**Calculated density and mean nearest-neighbour distance of crystals that contain carbon**

The following values of density and mean nearest-neighbour distance were computed for 10 crystals that contain carbon. All calculations were performed with vdW-DF-C09 in SIESTA.

| crystal | density (g/cm³) | mean nearest-neighbour distance (Å) |
|---|---|---|
| CaCdC2O6 (R-3) | 3.85 | 1.5085 |
| Si3CO8 (C2/m) | 4.04 | 1.6741 |
| GeSiC2 (P-6m2) | 3.52 | 1.8410 |
| VMoC (P3m1) | 7.64 | 2.0483 |
| HfTi3CN3 (Amm2) | 7.68 | 2.1335 |
| Si3Ge2Sn2C3 (P3m1) | 5.06 | 2.1397 |
| WC (WC type) | 15.65 | 2.1983 |
| Zr4Hf4C3N5 (Cm) | 10.21 | 2.2723 |
| GeSn3C2 (Imm2) | 6.23 | 2.2860 |
| Ta5AlSiC3 (R3m) | 12.38 | 2.3001 |

Of the crystals listed, WC has the highest density (15.65 g/cm³), while GeSiC2 has the lowest density (3.52 g/cm³). A tendency can be seen in the table: where the mean nearest-neighbour distance is larger, the density is usually higher too.

An exception to this is found in Si3Ge2Sn2C3 and VMoC. The mean nearest-neighbour distance of Si3Ge2Sn2C3 is larger (2.1397 Å against 2.0483 Å), yet its density is lower, at 5.06 g/cm³ compared with 7.64 g/cm³. Likewise, the tendency is not followed by GeSn3C2 and HfTi3CN3. For GeSn3C2, a mean nearest-neighbour distance of 2.2860 Å is found, against 2.1335 Å for HfTi3CN3, while the density of GeSn3C2 (6.23 g/cm³) is lower than that of HfTi3CN3 (7.68 g/cm³). If the crystals that contain germanium are taken separately, 3 in number, their mean density is found to be 4.94 g/cm³, compared with 8.78 g/cm³ for the remainder. Although the mean nearest-neighbour distance is almost equal for GeSn3C2 (2.2860 Å) and Ta5AlSiC3 (2.3001 Å), a clear difference in density is found, 6.23 g/cm³ compared with 12.38 g/cm³. It should be kept in mind that such calculations cannot establish whether every crystal listed can be made. Some are known only on paper.